## Debye temperature, formation energy and mean nearest-neighbour distance of crystals of two elements

For 10 crystals of two elements, we calculated the Debye temperature, formation energy and mean nearest-neighbour distance with PBEsol, using VASP 6.6.1. The results are collected in the table below.

| crystal | structure | elastic Debye temperature (K) | formation energy (eV/atom) | mean nearest-neighbour distance (Å) |
|---|---|---|---|---|
| AuSn | CsCl type | 83 | −0.05 | 3.016 |
| AgPb3 | Cu3Au type | 114 | 0.09 | 3.348 |
| Mg3Bi2 | P-3m1 | 179 | −0.24 | 2.957 |
| CaIn3 | Cu3Au type | 219 | −0.36 | 3.279 |
| HfZn | CsCl type | 272 | −0.22 | 2.819 |
| Zr5Se4 | I4/m | 292 | −1.22 | 2.755 |
| NbSe | NiAs type | 410 | −0.67 | 2.618 |
| MnFe3 | Pmm2 | 708 | −0.05 | 2.384 |
| Mn2B | I4/mcm | 801 | −0.50 | 2.106 |
| VB | rock salt | 829 | −0.45 | 2.124 |

VB has the highest Debye temperature in the table, 829 K, and AuSn the lowest, 83 K. In most cases, the crystal with the higher Debye temperature has the smaller mean nearest-neighbour distance. Compare AgPb3 and AuSn: AgPb3 has a higher Debye temperature, 114 K against 83 K, and still its mean nearest-neighbour distance of 3.348 Å is larger than the 3.016 Å of AuSn.